Computed mean nearest-neighbour distance and density for a set of crystals of space group P4/mmm that contain nitrogen

In the table, 11 crystals of space group P4/mmm that contain nitrogen are listed together with their mean nearest-neighbour distance and density, obtained from PET-MAD-S 1.6+D3(BJ) calculations performed in UPET. The column of mean atomic mass is given for reference and follows from the formula alone.

| crystal | mean nearest-neighbour distance (Å) | mean atomic mass (u) | density (g/cm³) |
|---|---|---|---|
| SrCa2SbN | 2.65 | 60.7 | 4.18 |
| SrCa2AsN | 2.59 | 51.3 | 3.77 |
| SrCa2PN | 2.57 | 42.6 | 3.22 |
| YScN2 | 2.35 | 40.5 | 5.17 |
| YAlN2 | 2.28 | 36.0 | 5.01 |
| ScInN2 | 2.28 | 46.9 | 6.58 |
| InAlN2 | 2.19 | 42.5 | 6.70 |
| ScGaN2 | 2.18 | 35.7 | 5.70 |
| ScAlN2 | 2.14 | 25.0 | 4.22 |
| GaAlN2 | 2.06 | 31.2 | 5.94 |
| RbN3 | 1.65 | 31.9 | 2.77 |

The mean nearest-neighbour distances roughly follow the mean atomic masses, with the larger mean nearest-neighbour distances found mostly among the crystals of higher mean atomic mass. This does not hold for RbN3 compared with ScAlN2. With a higher mean atomic mass, 31.9 u versus 25.0 u, RbN3 nonetheless has a smaller mean nearest-neighbour distance, 1.65 Å versus 2.14 Å. Of the crystals listed, SrCa2SbN has the largest mean nearest-neighbour distance, 2.65 Å, and RbN3 has the smallest mean nearest-neighbour distance, 1.65 Å. The calculations do not establish that every crystal listed can be made. Some of them are purely hypothetical.